Calculations with MS2 in VASP 6.6.1 supply the density of states near the Fermi level and Fermi velocity of the 10 crystals that contain zirconium gathered in the following table. The structures used here had been relaxed beforehand with PBEsol. Mean atomic masses are taken from the formula rather than from the calculations.

| crystal | structure | DOS within 0.2 eV of the Fermi level (states/eV per atom) | mean Fermi velocity (×10⁵ m/s) | mean atomic mass (u) |
|---|---|---|---|---|
| ZrCu | Cmcm | 0.904 | 2.49 | 77 |
| ZrInNi2 | Heusler | 0.783 | 3.47 | 81 |
| ZrTiSiGe | Pm | 0.498 | 3.63 | 60 |
| ZrVC2 | R-3m | 0.415 | 4.31 | 42 |
| ZrMoN2 | P-6m2 | 0.375 | 4.73 | 54 |
| ZrNbN2 | P-6m2 | 0.484 | 5.50 | 53 |
| ZrWN2 | P-6m2 | 0.383 | 6.31 | 76 |
| ZrNbC2 | R-3m | 0.305 | 6.55 | 52 |
| ZrInCu2 | Heusler | 0.318 | 7.16 | 83 |
| ZrHfCN | R3m | 0.228 | 8.80 | 74 |

Across the table, the density of states near the Fermi level is highest for ZrCu (0.904 states/eV per atom) and lowest for ZrHfCN (0.228 states/eV per atom). In general, a higher Fermi velocity goes with a lower density of states near the Fermi level, though not in every case.

For ZrNbN2, the Fermi velocity of 5.50 ×10⁵ m/s exceeds the 4.31 ×10⁵ m/s of ZrVC2, yet its density of states near the Fermi level is higher, 0.484 states/eV per atom against 0.415 states/eV per atom, contrary to the trend. On average, the density of states near the Fermi level is 0.316 states/eV per atom for the 3 crystals that contain carbon, against 0.535 states/eV per atom for the rest.